Layer spacing, mean nearest-neighbour distance and interlayer binding energy of sheets that contain bromine

Below are 6 sheets that contain bromine with their layer spacing, mean nearest-neighbour distance and interlayer binding energy. I computed every value in VASP at the rev-vdW-DF2 level.

| crystal | form | layer spacing (Å) | mean nearest-neighbour distance (Å) | binding energy of the two layers (J/m²) |
|---|---|---|---|---|
| PbBr2 | parallel, Br over Pb | 6.349 | 3.057 | 0.169 |
| GeIBr | parallel, I over Ge | 6.670 | 2.899 | 0.204 |
| CdBr2 | parallel, Br over Cd | 6.338 | 2.802 | 0.192 |
| Ag2IBr | turned 180°, I over a hollow | 7.084 | 2.784 | 0.220 |
| FeBr2 | parallel, Br over a deeper Br | 6.247 | 2.602 | 0.235 |
| CoBr2 | parallel, Br over a deeper Br | 6.086 | 2.567 | 0.237 |

I see a tendency for crystals with a larger mean nearest-neighbour distance to have a lower interlayer binding energy, with some exceptions. GeIBr has a larger mean nearest-neighbour distance than CdBr2 (2.899 Å against 2.802 Å), yet its interlayer binding energy is higher (0.204 J/m² against 0.192 J/m²). Of all the crystals here, PbBr2 has the largest mean nearest-neighbour distance (3.057 Å) and CoBr2 the smallest mean nearest-neighbour distance (2.567 Å).